The net spin moments per atom of 16 crystals that contain silver appear in the table that follows. They come from calculations with r2SCAN, carried out in VASP. The crystal structures had been relaxed beforehand with PBE+U. The mean atomic mass is simply worked out from the formula, and so stands apart from the calculated values.

```
crystal      structure  mean atomic mass (u)  net moment per atom (μB)
Mn2CuAgO4     P6_3/mmc                 43.16                     1.000
FeAg2SiO4           Pc                 45.46                     0.519
Na3FeAgO3           Cc                 35.09                     0.500
CrNi4Ag5O10        P-1                 49.31                     0.450
CrAgGeO4        P6_222                 42.36                     0.429
V2AgF7            C2/c                 34.27                     0.400
V3CoAgO8            Cm                 34.43                     0.385
VMnAgF6             C2                 36.42                     0.333
LiCrAg2F6       P2_1/c                 38.87                     0.300
VAgAs2O7           P-1                 38.24                     0.182
Co2AgBiO4       P4/nmm                 62.34                     0.002
Fe2Ag2B2O7          Cc                 35.46                     0.001
Na3Mn2Ag2O6      P-31m                 37.74                     0.000
Rb2Mn2Ag4O5     P2_1/c                 60.95                     0.000
TiV2AgF11         C2/m                 31.11                     0.000
TaNiAgO4        P4_322                 58.79                     0.000
```

Knowing the net spin moment per atom of a crystal in this table tells us little about its mean atomic mass.